For 6 crystals that contain arsenic, elastic constant C13 and elastic constant C12 were calculated with rev-vdW-DF2 using VASP 6.6.1 and are tabulated below.

```
crystal   structure  C13 (GPa)  C12 (GPa)
As2Te2Se       R-3m       23.1         22
As4Se3         R-3m       31.6         35
As3P           R-3m       32.3         43
B3AsN2          R32        7.5         47
AlBAsN          R3m       46.6         68
GaBAsN        P-6m2        2.6        128
```

Across the table, elastic constant C13 and elastic constant C12 vary without a clear relation. AlBAsN has the highest elastic constant C13 (46.6 GPa), GaBAsN the lowest elastic constant C13 (2.6 GPa).